The table below lists the formation energy, mean nearest-neighbour distance and density of 19 crystals that contain calcium, which I calculated with SevenNet-l3i5 in SevenNet 0.13.0. I derived the mean atomic mass from each formula. It is not an output of the calculations.

```
crystal,structure,formation energy (eV/atom),mean nearest-neighbour distance (Å),mean atomic mass (u),density (g/cm³)
RbKCa2F6,Fm-3m,-3.496,2.44,32,2.90
BaCaHf2O6,Pmm2,-3.326,2.17,63,7.26
Ba2CaZrHf2O9,Amm2,-3.286,2.21,60,6.81
BaCaZr2O6,P4/mmm,-3.147,2.26,46,5.08
Ca2ZrTiO6,I4/m,-3.145,2.08,32,4.17
CaTiO3,R3m,-3.092,1.99,27,3.77
Ca2NbAlO6,Fm-3m,-2.901,2.07,30,4.21
KCaZrNbO6,F-43m,-2.776,2.20,36,4.29
Ca2ZrPbO6,P4/mmm,-2.264,2.26,47,5.32
Ca4AgAuO6,C2/m,-1.965,2.23,47,5.44
BaCaPb2O6,P4/mmm,-1.573,2.32,69,7.17
CaRu2PbO6,I-42m,-1.334,2.11,55,7.36
SrCa2Sb2,P-3m1,-1.012,3.22,82,3.74
SrCaGe,Pnma,-0.622,3.16,67,3.58
CaGa2,P6_3/mmc,-0.512,2.80,60,4.59
CaCdGeP2,P6_3mc,-0.426,2.61,57,4.00
CaAg2P2,I4/mmm,-0.423,2.57,64,5.52
CaZrCu2Sn2,R3m,-0.410,2.70,83,6.35
CaNi5,P6/mmm,-0.133,2.49,56,6.77
```

I find the largest mean nearest-neighbour distance for SrCa2Sb2, 3.22 Å, and the smallest mean nearest-neighbour distance for CaTiO3, 1.99 Å. I see a tendency for the mean atomic mass to follow the mean nearest-neighbour distance: where the mean nearest-neighbour distance is larger, the mean atomic mass is mostly higher too. Not every crystal fits. Compared with BaCaHf2O6, RbKCa2F6 has a larger mean nearest-neighbour distance (2.44 Å versus 2.17 Å) but a lower mean atomic mass (32 u versus 63 u). Ca2ZrTiO6 and CaRu2PbO6 have nearly the same mean nearest-neighbour distance (2.08 Å and 2.11 Å) but clearly different mean atomic masses (32 u and 55 u).